Using SIESTA 5.4.2 with optB88-vdW, we calculated the mean nearest-neighbour distance, density and minimum direct gap for 15 crystals that contain aluminium. The table shows what came out.

```
crystal    structure  mean nearest-neighbour distance (Å)  density (g/cm³)  minimum direct gap (eV)
AlGaIn4N6       P3m1                                2.064            6.041                    0.154
AlGa2As3        P3m1                                2.498            4.492                    0.313
AlIn3N4           Cm                                2.050            5.992                    0.320
Al2InAs3        P3m1                                2.521            4.215                    0.598
LiLu4AlS8      F-43m                                2.459            5.149                    1.078
AlGa2P3         P3m1                                2.399            3.365                    1.367
Al4Se3S         P3m1                                2.458            3.124                    2.028
AlAg2BS4         I-4                                2.164            4.108                    2.231
AlGa2N3         P3m1                                1.941            5.021                    2.273
Sr2NbAlO6      Fm-3m                                2.107            5.361                    2.924
AlB2N3          Fmm2                                1.529            2.480                    3.536
LuHfAlO5        Amm2                                2.000            7.150                    3.603
LaAlO3          Imma                                2.037            6.346                    3.847
AlN         wurtzite                                1.907            3.172                    4.278
LiAlO2      P4_12_12                                1.826            2.531                    4.619
```

Of the crystals in the table, LiAlO2 has the largest minimum direct gap, at 4.619 eV, and AlGaIn4N6 has the smallest minimum direct gap, at 0.154 eV. On the whole, the mean nearest-neighbour distance goes down as the minimum direct gap goes up: where the minimum direct gap is larger, the mean nearest-neighbour distance tends to be smaller. Not every pair fits. LiLu4AlS8 has a minimum direct gap of 1.078 eV and AlGaIn4N6 one of 0.154 eV, so the minimum direct gap of LiLu4AlS8 is larger, but the mean nearest-neighbour distance of LiLu4AlS8 is larger: 2.459 Å, compared with 2.064 Å for AlGaIn4N6.